### Table of degree of spin polarisation near the Fermi level and net spin moment per atom for crystals that contain vanadium

Here are the degree of spin polarisation near the Fermi level and net spin moment per atom of 11 crystals that contain vanadium, as obtained from WC calculations with SIESTA 5.4.2. All geometries come from an earlier relaxation with PBEsol. The mean atomic mass is given by the composition, so it does not come out of the calculations.

```
crystal   structure  mean atomic mass (u)  degree of spin polarisation (%)  net moment per atom (μB)
VPb2         P6_222                155.11                             14.5                       0.5
VMnPbAs        P3m1                 97.00                             27.0                       0.8
VSn2         P6_222                 96.12                             26.3                       0.2
HfVSe4         Cmmm                 90.89                             81.1                       0.2
VMnSbAs        P3m1                 75.64                              3.5                       1.0
Ba2VCrS6      P-3m1                 57.00                             52.9                       0.3
HfVO4          R-3m                 48.90                            100.0                       0.2
HfVO4          Cmmm                 48.90                            100.0                       0.2
Sr2VO4       I4/mmm                 41.45                             83.0                       0.1
NbVO4         P-4m2                 34.64                             83.6                       0.3
VO2          rutile                 27.65                             92.7                       0.3
```

The degree of spin polarisation near the Fermi level and the mean atomic mass tend to move in opposite directions in this table. The trend breaks for VMnPbAs and VMnSbAs. Although VMnPbAs has the higher degree of spin polarisation near the Fermi level of the two (27.0 % and 3.5 %), its mean atomic mass is higher, at 97.00 u against 75.64 u.